**Calculated mean nearest-neighbour distance and net spin moment per atom of crystals of space group Imm2**

Using the unnamed code at the PBEsol level, I obtained the mean nearest-neighbour distance and net spin moment per atom for 9 crystals of space group Imm2, as tabulated below. Note on the mass column: these values follow from the formulas and were not computed.

```
crystal     mean nearest-neighbour distance (Å)  net moment per atom (μB)  mean atomic mass (u)
CrPd3Rh5                                 2.6187                       0.0                  98.4
ZrHfTi2VN5                               2.1305                       0.0                  48.6
LaCeZn4                                  2.7382                       0.1                  90.1
TiTa2NbO8                                2.0007                       0.1                  52.6
TiSi2SnC2                                2.0480                       0.2                  41.1
CuSiO3                                   1.8191                       0.2                  27.9
TiTa2CrO8                                1.9701                       0.3                  49.1
Ta2NbMnO8                                1.9853                       0.3                  53.1
FeCoTe2                                  2.5272                       0.4                  92.5
```

As a rule, though not without exceptions, the crystals with a larger mean nearest-neighbour distance are also those whose mean atomic mass is higher. An exception is found for ZrHfTi2VN5 and Ta2NbMnO8: the mean nearest-neighbour distance of ZrHfTi2VN5 is larger (2.1305 Å against 1.9853 Å), yet its mean atomic mass is lower (48.6 u against 53.1 u). The mean nearest-neighbour distance ranges from 1.8191 Å for CuSiO3 to 2.7382 Å for LaCeZn4.